The following 11 films that contain iron were calculated with PBE, using the unnamed plane-wave code. For each crystal the table shows the mean nearest-neighbour distance, surface energy, maximum atomic spin moment and density of states near the Fermi level.

| crystal | crystal structure | film | mean nearest-neighbour distance (Å) | surface energy (J/m²) | max. spin moment of an atom (μB) | DOS within 0.2 eV of the Fermi level (states/eV per atom) |
|---|---|---|---|---|---|---|
| FeMoAs2(100) | Pmn2_1 | 8.4 Å | 2.4102 | 1.42 | 2.3 | 0.81 |
| Fe3Co2Pt(100) | P2/m | 6.3 Å | 2.4380 | 1.76 | 3.0 | 0.64 |
| Fe5Ni4Pt(110) | Pmmm | 8.4 Å | 2.4813 | 2.00 | 3.0 | 0.89 |
| Fe3Co2Ni(11-20) | P-3m1 | 4.0 Å | 2.3767 | 2.04 | 2.9 | 0.77 |
| Fe3Si(110) | Fm-3m | 5.9 Å | 2.4097 | 2.24 | 2.6 | 0.95 |
| FeNi3(100) | I4/mmm | 7.1 Å | 2.4472 | 2.32 | 3.0 | 1.17 |
| Fe3Co(010) | Cmmm | 4.0 Å | 2.3970 | 2.34 | 2.7 | 1.00 |
| FeCo(11-20) | R-3m | 8.9 Å | 2.4405 | 2.38 | 3.0 | 1.19 |
| Fe3C(100) | Pnma | 10.0 Å | 1.9614 | 2.98 | 2.6 | 0.86 |
| FeB(010) | Pnma | 4.4 Å | 1.9302 | 3.08 | 1.6 | 0.89 |
| VFeB2(010) | Amm2 | 4.5 Å | 1.9360 | 3.69 | 1.9 | 1.04 |

- Crystals with a larger maximum atomic spin moment mostly have a larger mean nearest-neighbour distance as well, though this is a tendency and not a strict rule.
- Compare Fe3Co2Ni(11-20) with FeMoAs2(100). Although Fe3Co2Ni(11-20) has the larger maximum atomic spin moment (2.9 μB versus 2.3 μB), its mean nearest-neighbour distance of 2.3767 Å is smaller than the 2.4102 Å of FeMoAs2(100).
- If we separate out the 3 crystals that contain nickel, their mean maximum atomic spin moment comes to 3.0 μB, against 2.5 μB for the rest.